## Calculated band gaps for crystals that contain indium

We now look at 11 crystals that contain indium. Their band gaps, as given below, come from MN12-SX calculations carried out in VASP. All structures had first been relaxed with r2SCAN, and the calculations were then done on those structures. The mean atomic mass is not a calculated result. It follows directly from the chemical formula.

```
crystal	structure	mean atomic mass (u)	band gap (eV)
InP	rock salt	73	0.00
GaInBiAs	P-4m2	117	0.00
GaIn3P4	Pm-3m	67	0.00
HfInAu	half-Heusler	163	0.84
ZrInAu	half-Heusler	134	0.91
Al2Ga2InAs5	Imm2	68	1.37
YSc2InN4	P4mm	44	1.54
YSc2In2N5	R-3m	48	1.85
Al2Ga2InP5	Imm2	46	2.06
YSc2In2N5	R3m	48	2.33
Sc2GaIn2N5	R-3m	46	2.35
```

Crystals with a larger band gap mostly have a lower mean atomic mass, although this is a tendency rather than a strict rule. Compare ZrInAu with GaIn3P4. Although the band gap of ZrInAu (0.91 eV) is larger than that of GaIn3P4 (0.00 eV), the mean atomic mass of ZrInAu (134 u) is higher than that of GaIn3P4 (67 u). YSc2In2N5 (R3m) and YSc2InN4 form a further exception. The band gap of YSc2In2N5 (R3m) is larger (2.33 eV against 1.54 eV for YSc2InN4), while the mean atomic mass of YSc2In2N5 (R3m) is higher, with 48 u against 44 u.